## Results for point defects in crystals that contain oxygen: substitution energy and distance to the site's neighbours

For 13 point defects in crystals that contain oxygen, the substitution energy and distance to the site's neighbours were calculated with optPBE-vdW, using VASP 6.6.1. The values are collected below.

```
crystal,crystal structure,defect,substitution energy (eV),mean distance to neighbours (Å)
La2BiO2,I4/mmm,"S-doped, cell of 25 atoms",4.192,2.659
La2O3,P-3m1,"V-doped, cell of 45 atoms",4.055,2.568
GeO2,Pbcn,"Se-doped, cell of 24 atoms",6.395,2.296
AlAgO2,Pna2_1,"S-doped, cell of 32 atoms",2.736,2.265
SnO2,P4_2/mnm,"Y-doped, cell of 24 atoms",-2.967,2.230
MgO,rock salt,"Ni-doped, cell of 54 atoms",4.325,2.139
InGaZnO4,R3m,"Nb-doped, cell of 28 atoms",-0.991,2.096
ScVO4,I4_1/a,"Bi-doped, cell of 24 atoms",6.428,2.039
BaFeO3,P6_3/mmc,"Co-doped, cell of 30 atoms",1.102,1.930
WO3,P4/ncc,"Te-doped, cell of 32 atoms",6.333,1.926
CaWO4,I4_1/a,"Mo-doped, cell of 24 atoms",0.477,1.795
ZnO,wurtzite,"Be-doped, cell of 36 atoms",-2.198,1.722
Li3PO4,Pmn2_1,"N-doped, cell of 32 atoms",5.543,1.625
```

Of the crystals in the table, S-doped La2BiO2 has the largest distance to the site's neighbours, 2.659 Å, and N-doped Li3PO4 the smallest, 1.625 Å. Sorted by distance to the site's neighbours, the crystals show no clear pattern in their substitution energies. S-doped AlAgO2 and Y-doped SnO2 have nearly the same distance to the site's neighbours, 2.265 Å and 2.230 Å, yet their substitution energies clearly differ: 2.736 eV and -2.967 eV. Defect energies are given for neutral defects, with atoms exchanged with the pure elements.